**Band gaps of crystals of space group P-3m1**

We calculated the band gaps for 10 crystals of space group P-3m1, using G0W0@LDA in ABINIT, and collected the results in the table that follows. The geometries used here come from an earlier relaxation with PBE. The mean atomic mass column is different from the others, since it comes straight from the formula rather than from any calculation.

```
crystal,band gap (eV),mean atomic mass (u)
CsAu3Se2,3.08,147
TlAu3O2,1.30,138
BaMg2Bi2,0.92,121
Cs2PdC2,2.35,79
CaMg2Sb2,1.43,66
Na3I2Cl,5.22,60
Sc3C2I,0.98,48
Sc2InN3,2.19,41
Sc2GaN3,1.95,34
Sc2AlN3,1.51,26
```

Sorting by mean atomic mass leaves the band gaps scattered, so for this set there is no clear link between them. The series Sc2AlN3 1.51 eV, Sc2GaN3 1.95 eV, Sc2InN3 2.19 eV swaps a single element for the next one down its group, and the band gap goes up each time. Of all the crystals here, the band gap is largest for Na3I2Cl (5.22 eV) and smallest for BaMg2Bi2 (0.92 eV).